The table lists the band gaps of 9 crystals of space group R-3m that contain nitrogen, calculated with LDA in FLEUR MaX-R8.1. All structures were taken from prior relaxations with PBEsol. The mean atomic mass column followed directly from each formula and was not calculated.

```
crystal    mean atomic mass (u)  band gap (eV)
Sr2IN                      79.0           1.83
ScGaIn2N4                  50.0           1.06
AlIn3N4                    53.4           0.89
Sc3InN4                    38.2           0.56
Y2Al3N5                    32.9           0.52
YAl3N4                     28.2           0.40
Zr2Mo2C3N                  53.0           0.00
Al2PN                      24.7           0.00
Ti2CN                      30.4           0.00
```

Crystals with a larger band gap mostly had a higher mean atomic mass as well. Y2Al3N5 and Zr2Mo2C3N went against this tendency. Y2Al3N5 had the larger band gap (0.52 eV against 0.00 eV), yet its mean atomic mass (32.9 u) was lower than that of Zr2Mo2C3N (53.0 u).